# A table of density of states near the Fermi level and work function for single layers

For 6 single layers I computed the density of states near the Fermi level and work function with PBE in PySCF 2.15.1. The table gives the results. I used structures that had been relaxed beforehand with PBE+D3(BJ).

```
crystal	DOS within 0.2 eV of the Fermi level (states/eV per atom)	work function (eV)
TaMoS4	0.457	6.01
TiSe2	0.299	5.36
MoTeSe	0.329	4.70
MoSnSe2S2	0.363	5.78
CuSe	0.634	5.58
ReMoS4	0.508	4.34
```

The highest density of states near the Fermi level I found is that of CuSe (0.634 states/eV per atom). The lowest density of states near the Fermi level is that of TiSe2 (0.299 states/eV per atom). The work function and the density of states near the Fermi level do not appear to be related in any clear way here.